Computed density of states near the Fermi level and change in volume per atom of selected point defects in crystals that contain germanium

This table gives calculated values of the density of states near the Fermi level and change in volume per atom for 13 point defects in crystals that contain germanium. All calculations were carried out with LDA in the unnamed plane-wave code.

```
crystal     crystal structure                                            defect  DOS within 0.4 eV of the Fermi level (states/eV per atom)  change in volume (%)
GeSn3                    P2/m                                          8.33% Ga                                                       0.19                 −3.11
Sc4Co7Ge6               Im-3m                                          16.7% Si                                                       0.59                 −0.80
GeSn              zinc blende                                          6.25% In                                                       0.12                 −0.17
CoNiPd2Ge4                 Pm                                          6.25% Ga                                                       0.34                 −0.14
BaGe                     Cmcm                         K-doped, cell of 32 atoms                                                       0.43                 −0.12
Si4Ge2C                    Cm                                          8.33% Ga                                                       0.08                 −0.11
SiGe2Sn                  P3m1  5.56% As, +2% biaxial strain in the (0001) plane                                                       0.15                 −0.02
Si4Ge3C                 P-43m                        As-doped, cell of 64 atoms                                                       0.12                  0.05
Ni4Si3Ge                   Pm                        As-doped, cell of 32 atoms                                                       0.29                  0.23
WSiGe                    Cmmm                        Ga-doped, cell of 36 atoms                                                       0.21                  0.38
CoNiGe2                Pmc2_1                                            25% Li                                                       0.36                  1.38
SiGe2C                    R3m                        Sb-doped, cell of 28 atoms                                                       0.19                  3.20
Si2Ge3C                  Imm2                                          16.7% Bi                                                       0.16                  7.26
```

The density of states near the Fermi level and the change in volume per atom do not appear to be related in any clear way for these crystals. For the 4 crystals that contain carbon, the mean change in volume per atom comes to 2.60 %. For all other crystals it is −0.26 %.